## Effective hole mass and maximum atomic spin moment across crystals that contain manganese

Here are 8 crystals that contain manganese with their effective hole mass and maximum atomic spin moment. The values come from PBEsol calculations run in VASP 6.6.1.

| crystal | hole mass (mₑ) | max. spin moment of an atom (μB) |
|---|---|---|
| Mn3Se2S (C2/m) | 0.229 | 4.07 |
| CaMnCdO4 (I4mm) | 2.244 | 2.50 |
| Rb2MnTe2 (Ibam) | 0.664 | 4.17 |
| MgMnO3 (I4/mcm) | 2.316 | 2.48 |
| MnIn2F4 (I4/mmm) | 1.147 | 4.52 |
| MnCr2O4 (C2/m) | 1.052 | 4.16 |
| Ca3Mn2O8 (R-3m) | 1.917 | 1.58 |
| Ba3VMnO8 (R3m) | 3.734 | 1.57 |

Going up in effective hole mass, the maximum atomic spin moment mostly goes down: a larger effective hole mass tends to come with a smaller maximum atomic spin moment. A case that breaks the pattern is MnIn2F4. Its effective hole mass is larger than that of Mn3Se2S (1.147 mₑ vs. 0.229 mₑ), and still its maximum atomic spin moment is larger, 4.52 μB against 4.07 μB for Mn3Se2S. The effective hole mass ranges from 0.229 mₑ for Mn3Se2S up to 3.734 mₑ for Ba3VMnO8. The 5 crystals that contain oxygen have a mean effective hole mass of 2.253 mₑ. The rest come to 0.680 mₑ.